# Comparing films that contain zinc by mean nearest-neighbour distance and minimum direct gap

None of the numbers below were measured. The mean nearest-neighbour distance and minimum direct gap of these 13 films that contain zinc were calculated with PBE in VASP 6.6.1.

| crystal | crystal structure | film | mean nearest-neighbour distance (Å) | minimum direct gap (eV) |
|---|---|---|---|---|
| ZnP2O6(001) | C2/c | 7.1 Å | 1.5764 | 1.92 |
| ZnSiN2(11-20) | R3m | 4.6 Å | 1.7540 | 1.43 |
| ScZnInO4(11-20) | R3m | 6.9 Å | 1.9978 | 1.72 |
| LiZnN(110) | – | 10 Å, Li at the surface | 2.0691 | 0.54 |
| ZnAlInS4(11-20) | R3m | 9.9 Å | 2.3468 | 1.31 |
| Zn2CdS3(100) | Cmc2_1 | 11.9 Å | 2.3486 | 2.15 |
| Zn4CdTeS4(010) | R3m | 8.0 Å | 2.3562 | 1.68 |
| ZnCdSeS(11-20) | P3m1 | 4.1 Å | 2.3620 | 2.49 |
| Zn4TeS3(10-10) | – | 13 Å, Te at the surface | 2.3702 | 0.76 |
| Zn5Se4S(11-20) | R3m | 6.0 Å | 2.3946 | 2.00 |
| Zn4CdSe4S(100) | Imm2 | 6.1 Å | 2.4101 | 1.84 |
| CaZn2As2(11-20) | P-3m1 | 8.4 Å | 2.5931 | 0.90 |
| ZnTe(110) | zinc blende | 10.9 Å | 2.6367 | 1.60 |

Knowing the minimum direct gap of a crystal here tells you little about its mean nearest-neighbour distance. Averaged over the 3 crystals that contain selenium, the minimum direct gap is 2.11 eV. Averaged over all the others, it is 1.40 eV.